For this part of the work we calculated the Poisson's ratio, bulk modulus, maximum zone-centre phonon frequency without LO shift and transverse speed of sound of 15 crystals that contain gallium, using MACE-MPA-0 as implemented in MACE 0.3.16, and the results are collected in the table below.

```
crystal      structure  Poisson's ratio  bulk modulus (GPa)  max. phonon at Γ, no LO shift (cm⁻¹)  transverse speed of sound (km/s)
Ga2SiO5           Pnma             0.29               125.5                                  1074                             3.712
Al2Ga3InN6        P3m1             0.26               162.4                                   766                             4.125
GaAlN2            P3m1             0.24               168.9                                   698                             4.776
YGaO3             C2/m             0.32               125.9                                   673                             3.268
AlGaBP3         C222_1             0.29                88.3                                   481                             3.731
GaInSbN            R3m             0.33                55.1                                   465                             1.854
Al2GaInS6        P-3m1             0.34                87.4                                   453                             2.994
Al3Ga5As4P4        R3m             0.29                79.7                                   427                             3.146
Al2GaBAs4         Pmm2             0.30                75.6                                   417                             2.830
Al2GaIn2P5          Cm             0.30                82.7                                   415                             3.226
Ga3In2P5           R3m             0.29                72.4                                   355                             2.882
MgMn2GaNi4        R-3m             0.36               138.3                                   325                             2.458
Ga2Cu2TeS3          C2             0.32                61.2                                   299                             2.324
Mn2GaCo4Sn        R-3m             0.29               164.7                                   238                             3.019
GaNi3Bi          P-6m2             0.37               112.2                                   236                             1.800
```

The table suggests that a higher transverse speed of sound goes, more often than not, with a lower Poisson's ratio. Against this trend, YGaO3 combines a higher transverse speed of sound than Ga3In2P5 (3.268 km/s versus 2.882 km/s) with a Poisson's ratio that is higher (0.32 versus 0.29). The comparison of Al2GaInS6 with Ga2Cu2TeS3 also runs against the trend, since Al2GaInS6 reaches a higher transverse speed of sound (2.994 km/s versus 2.324 km/s) but its Poisson's ratio (0.34) is higher than that of Ga2Cu2TeS3 (0.32). Of all the entries, GaNi3Bi shows the highest Poisson's ratio, namely 0.37, and GaAlN2 the lowest, namely 0.24. For the rest of the table the mean Poisson's ratio is 0.31, whereas for the 3 crystals that contain nitrogen it is 0.28.